Density of states near the Fermi level and Fermi velocity for a set of crystals of two elements

For 7 crystals of two elements, we calculated the density of states near the Fermi level and Fermi velocity with HISS+SOC, using the unnamed code. The results are collected in the table below. The relaxation of the structures was carried out with r2SCAN, before the calculations reported here. The mean atomic mass is not a result of the calculations. It follows directly from the formula.

```
crystal  structure  mean atomic mass (u)  DOS within 0.2 eV of the Fermi level (states/eV per atom)  mean Fermi velocity (×10⁵ m/s)
PtIr          R-3m                   194                                                      0.933                            5.50
PdPt3         Cmmm                   173                                                      1.060                            4.01
Pt3Rh         Cmmm                   172                                                      0.968                            3.83
CuPt3         Cmmm                   162                                                      0.537                            6.21
RhIr          R-3m                   148                                                      0.696                            7.79
IrRu          R-3m                   147                                                      0.671                            8.25
NiIr          R-3m                   125                                                      0.700                            5.70
```

In most cases, the crystal with the higher Fermi velocity has the lower density of states near the Fermi level. Against the tendency, the density of states near the Fermi level of PdPt3 is higher than that of Pt3Rh (1.060 states/eV per atom against 0.968 states/eV per atom), even though PdPt3 has the higher Fermi velocity (4.01 ×10⁵ m/s against 3.83 ×10⁵ m/s). Of all entries, PdPt3 has the highest density of states near the Fermi level (1.060 states/eV per atom), while CuPt3 has the lowest (0.537 states/eV per atom).